### Calculated band gap and mean nearest-neighbour distance of crystals that contain lutetium

The table below lists the calculated band gap and mean nearest-neighbour distance of 8 crystals that contain lutetium, obtained with AM05 in SIESTA 5.4.2. Only the mean atomic mass was obtained without calculation, simply from the formula.

```
crystal,mean atomic mass (u),band gap (eV),mean nearest-neighbour distance (Å)
Lu2CoRu5B4 (Cmmm),79.79,0.000,2.27
LaLuN2 (P4/mmm),85.47,0.000,2.52
LuYZn17 (R3m),72.39,0.000,2.55
Lu2Zn17 (R-3m),76.92,0.000,2.54
LuNiSb (half-Heusler),118.47,0.284,2.67
LuTlSe2 (R-3m),134.32,0.998,2.93
SrLuCuS3 (Cmcm),70.39,1.178,2.49
NaLiLu2O4 (I-4m2),55.48,3.988,2.23
```

The mean nearest-neighbour distance ranges from 2.23 Å for NaLiLu2O4 up to 2.93 Å for LuTlSe2. As a rule, though not without exceptions, a larger mean nearest-neighbour distance goes together with a higher mean atomic mass in this table. Against the tendency, LuYZn17 combines a larger mean nearest-neighbour distance than Lu2CoRu5B4 (2.55 Å against 2.27 Å) with a mean atomic mass that is lower (72.39 u against 79.79 u).